**Calculated surface energy, band gap and work function of films that contain arsenic**

Listed: surface energy, band gap and work function of 14 films that contain arsenic, computed with PBE in GPAW.

| crystal | crystal structure | film | surface energy (J/m²) | band gap (eV) | work function (eV) |
|---|---|---|---|---|---|
| WAs(10-10) | wurtzite | 7.9 Å | -0.119 | 0.0 | 4.411 |
| BaCoCuAs2(100) | I-4m2 | 6.2 Å | 0.688 | 0.0 | 3.058 |
| MoAs(100) | Pnma | 12.1 Å | 1.999 | 0.0 | 4.720 |
| Al2AsP(11-20) | R-3m | 5.5 Å | 0.947 | 0.0 | 4.676 |
| NbVAs4(010) | Cm | 5.0 Å | 1.482 | 0.0 | 4.293 |
| NiAs2(311) | fluorite | 8.8 Å | 0.795 | 0.0 | 4.545 |
| K2CuAs(010) | Cmcm | 15.2 Å | 0.537 | 0.0 | 2.623 |
| TaAsP(001) | P2/m | 20.0 Å | 2.147 | 0.0 | 3.806 |
| CrAs(010) | Pnma | 7.2 Å | 1.202 | 0.0 | 4.749 |
| B3AsN2(100) | C2/m | 16.2 Å | 0.191 | 0.0 | 4.766 |
| NbAs2(100) | C2/m | 4.1 Å | 1.010 | 0.0 | 4.974 |
| CaCo2As2(101) | I4/mmm | 7.5 Å | 0.953 | 0.0 | 4.429 |
| NaSn2As2(11-20) | R-3m | 8.1 Å | 0.550 | 0.0 | 4.445 |
| VMoAs2(10-10) | P-3m1 | 11.4 Å | 1.282 | 0.0 | 4.654 |

In this table, the surface energy does not follow the work function in any clear way. MoAs(100) and Al2AsP(11-20) have nearly the same work function (4.720 eV and 4.676 eV), but their surface energy differs clearly: 1.999 J/m² against 0.947 J/m². TaAsP(001) has the highest surface energy in the table, at 2.147 J/m². WAs(10-10) has the lowest, at -0.119 J/m².